### Results for crystals of space group C2: band gaps

Below, the band gaps are listed for 9 crystals of space group C2. These values were obtained from calculations with HSE06 in VASP. All structures used here had first been relaxed with PBE. Unlike the other columns, the mean atomic mass follows from the formula and not from the calculations.

| crystal | mean atomic mass (u) | band gap (eV) |
|---|---|---|
| Ga2Cu2Se3S | 66.94 | 1.301 |
| YScAl2In2N6 | 41.79 | 2.672 |
| GeSnO4 | 42.56 | 4.063 |
| Pb4Te2SeS | 149.38 | 1.063 |
| BiSbSe3 | 113.53 | 1.276 |
| BiSbTe3 | 142.71 | 0.682 |
| BiSbS3 | 85.38 | 1.958 |
| Na2BiSbO4 | 55.09 | 2.051 |
| Ga2AsP | 61.34 | 1.757 |

The mean atomic mass and the band gap broadly run in opposite directions: the crystals with a higher mean atomic mass mostly have a smaller band gap. An exception is seen with GeSnO4 and YScAl2In2N6: GeSnO4 has the higher mean atomic mass (42.56 u against 41.79 u), yet its band gap (4.063 eV) is larger than that of YScAl2In2N6 (2.672 eV). When one element is exchanged for heavier members of the same group, as in BiSbS3 1.958 eV, BiSbSe3 1.276 eV, BiSbTe3 0.682 eV, the band gap falls at each step.